We calculated the densities of states near the Fermi level of 6 crystals of space group Amm2 that contain ruthenium with LDA, using SIESTA, and the results are collected in the following table. All structures used here were relaxed beforehand with PBEsol. The values of the mean atomic mass derive from the formula of each crystal, not from the calculations.

```
crystal,DOS within 0.2 eV of the Fermi level (states/eV per atom),mean atomic mass (u)
Al5Ru,0.4,39.3
CoRu7,0.9,95.8
Pt3Ru7,1.0,129.3
Zr2VRu3Si3,0.7,69.0
RuWO5,0.2,52.1
CoIr3Ru2,1.1,139.6
```

The density of states near the Fermi level ranges from 0.2 states/eV per atom for RuWO5 to 1.1 states/eV per atom for CoIr3Ru2. In general, a higher density of states near the Fermi level is accompanied by a higher mean atomic mass. One departure from the trend involves Al5Ru and RuWO5: Al5Ru has the higher density of states near the Fermi level of the two (0.4 states/eV per atom versus 0.2 states/eV per atom) but the lower mean atomic mass (39.3 u versus 52.1 u).